This entry holds the work function, density of states near the Fermi level and surface energy of 7 films that contain thorium, as calculated with r2SCAN in the unnamed code.

| crystal | crystal structure | film | work function (eV) | DOS within 0.2 eV of the Fermi level (states/eV per atom) | surface energy (J/m²) |
|---|---|---|---|---|---|
| ThPd2H2(11-20) | P6/mmm | 6.9 Å | 3.650 | 0.52 | 1.2 |
| ThSb(001) | rock salt | 18.9 Å | 3.394 | 0.75 | 0.7 |
| ThReB4(010) | Cmmm | 9.5 Å | 3.115 | 0.37 | 2.4 |
| ThWB4(010) | Cmmm | 4.8 Å | 3.190 | 0.87 | 2.5 |
| ThGe2(100) | Cmmm | 4.0 Å | 4.864 | 0.95 | 1.1 |
| ThBi2(100) | P4/nmm | 6.8 Å | 3.975 | 0.85 | 1.0 |
| ThPd(001) | Pnma | 14.5 Å | 3.019 | 0.89 | 1.4 |

Across these crystals, the work function does not follow the density of states near the Fermi level in any obvious way. Of all entries, ThGe2(100) shows the highest density of states near the Fermi level (0.95 states/eV per atom) and ThReB4(010) the lowest (0.37 states/eV per atom).